This table gives band gaps for 7 crystals that contain oxygen. Calculations done in the unnamed code at the HSE06 level. Relaxation was done separately, with LDA. Not computed: mean atomic mass. It is fixed by the formula.

```
crystal	mean atomic mass (u)	band gap (eV)
CaMoO4 (I4_1/a)	33	4.86
La2MnCoO6 (Fm-3m)	49	0.00
SnSiO4 (P-6m2)	35	4.87
BaRu2PbO6 (Imm2)	64	0.00
SiCO4 (P-6m2)	17	7.39
TiO2 (P4_2/nmc)	27	3.98
WMoO6 (P42_12)	47	1.62
```

As mean atomic mass goes up, band gap mostly goes down. A few rows do not fit. Not all pairs follow. For SnSiO4, mean atomic mass is 35 u and band gap is 4.87 eV. For TiO2, mean atomic mass is 27 u and band gap is 3.98 eV. So the higher mean atomic mass comes with the larger band gap here.